# Distance to the site's neighbours and change in volume per atom for a set of point defects in crystals that contain nitrogen

The distance to the site's neighbours and change in volume per atom given here for 15 point defects in crystals that contain nitrogen were calculated, with LDA as the method and CP2K as the code.

| crystal | crystal structure | defect | mean distance to neighbours (Å) | change in volume (%) |
|---|---|---|---|---|
| Al5InN6 | Cm | B-doped, cell of 24 atoms | 1.69 | -3.59 |
| AlBPN | P-6m2 | 12.5% Ti, +1.5% biaxial strain in the (0001) plane | 1.89 | -3.54 |
| YSc4N5 | I4/mmm | 10% O | 2.31 | -0.72 |
| Ga4As3N | Cm | 8.33% Ge | 2.42 | -0.12 |
| AlGaPN | P3m1 | Si-doped, cell of 36 atoms | 2.28 | -0.05 |
| In3AsPN | P3m1 | 5.56% Sn | 2.50 | 0.55 |
| AlIn2N3 | P-3m1 | 6.25% Sn | 2.24 | 0.62 |
| Zr4Ti4N5 | P-4m2 | 10% C | 2.18 | 0.63 |
| As2PN5 | Cm | 25% Ge | 1.79 | 0.79 |
| Al5GaN6 | Cm | 8.33% C | 1.94 | 1.33 |
| ScAlGa2N4 | P-42m | Y-doped, cell of 32 atoms | 2.16 | 1.62 |
| AlGa2N3 | Immm | 16.7% C | 2.09 | 2.07 |
| Zr3Ti4N7 | Immm | 12.5% Sn | 2.18 | 2.31 |
| AlN | wurtzite | 25% O | 1.97 | 3.33 |
| ZrTiCN | R3m | 25% Sn | 2.23 | 3.48 |

In this table, the distance to the site's neighbours and the change in volume per atom show no clear relation. At the top of the range in distance to the site's neighbours sits In3AsPN with 5.56% Sn with 2.50 Å, and at the bottom B-doped Al5InN6 with 1.69 Å.